**Density and mean nearest-neighbour distance of elemental crystals**

The table lists density and mean nearest-neighbour distance for 13 elemental crystals. All values were calculated with r2SCAN-L in VASP.

| crystal | structure | density (g/cm³) | mean nearest-neighbour distance (Å) |
|---|---|---|---|
| Mo | fcc | 9.922 | 2.83 |
| Nb | bcc | 8.511 | 2.87 |
| In | I4/mmm | 7.090 | 3.24 |
| Au | bcc | 18.053 | 2.87 |
| C | diamond | 3.507 | 1.55 |
| Rh | fcc | 12.182 | 2.71 |
| Ge | diamond | 5.172 | 2.47 |
| Sn | diamond | 5.535 | 2.85 |
| Pd | bcc | 11.482 | 2.71 |
| Ti | hcp | 4.605 | 2.87 |
| Sn | I4_1/amd | 7.012 | 3.06 |
| Ir | fcc | 21.952 | 2.74 |
| Ag | bcc | 10.033 | 2.85 |

The largest mean nearest-neighbour distance is found for In (3.24 Å), the smallest for C (1.55 Å). The mean nearest-neighbour distance and the density vary independently of each other in this set, as far as can be seen. Similar mean nearest-neighbour distance does not imply similar density, as shown by Mo (2.83 Å, 9.922 g/cm³) and Au (2.87 Å, 18.053 g/cm³).